Calculated minimum direct gaps for crystals that contain aluminium

Listed below are 8 crystals that contain aluminium together with their minimum direct gaps. The values come from WC calculations performed in GPAW 26.7.0. The crystal structures used here had previously been relaxed with PBEsol. The mean atomic mass is not a calculated result but follows directly from the chemical formula.

| crystal | mean atomic mass (u) | minimum direct gap (eV) |
|---|---|---|
| Zn2Al3InO8 (R-3m) | 32 | 2.9 |
| Al3AsP2 (P3m1) | 36 | 2.4 |
| LuAlO3 (I4/mcm) | 50 | 4.0 |
| Al3In5AsP7 (Cm) | 59 | 1.2 |
| AlGa5As6 (P3m1) | 69 | 0.5 |
| AlGa2InAs4 (I-42m) | 73 | 0.5 |
| AlGa4Sb5 (I-4) | 91 | 0.3 |
| Al2BiSb (R3m) | 96 | 0.5 |

The largest minimum direct gap in the table belongs to LuAlO3 (4.0 eV), and the smallest to AlGa4Sb5 (0.3 eV). A larger minimum direct gap usually goes with a lower mean atomic mass in this table. LuAlO3 and Zn2Al3InO8 run counter to this tendency. LuAlO3 has the larger minimum direct gap of the two, 4.0 eV against 2.9 eV, but a higher mean atomic mass, 50 u against 32 u.